# A computational survey of shear modulus, lattice parameter a and birefringence in crystals of space group P6_3/mmc that contain oxygen

I calculated the shear modulus, lattice parameter a and birefringence of 6 crystals of space group P6_3/mmc that contain oxygen with PBEsol in Quantum ESPRESSO and list the results in the table below.

| crystal | shear modulus (GPa) | a (Å) | birefringence, extraordinary less ordinary index |
|---|---|---|---|
| AlInO3 | 91.24 | 3.2518 | −0.0557 |
| AlCuO2 | 83.10 | 2.8495 | −0.3725 |
| ScInO3 | 61.37 | 3.4248 | −0.0209 |
| CuScO2 | 46.83 | 3.1996 | −0.1738 |
| YCuO2 | 34.70 | 3.5117 | −0.1411 |
| KO | 16.87 | 4.2635 | 0.0561 |

I find the highest shear modulus for AlInO3 and the lowest for KO, at 91.24 GPa and 16.87 GPa respectively. Across the table, the shear modulus and the lattice parameter a broadly move in opposite directions. An exception: AlInO3 has a higher shear modulus than AlCuO2 (91.24 GPa against 83.10 GPa), yet its lattice parameter a of 3.2518 Å is larger than the 2.8495 Å of AlCuO2.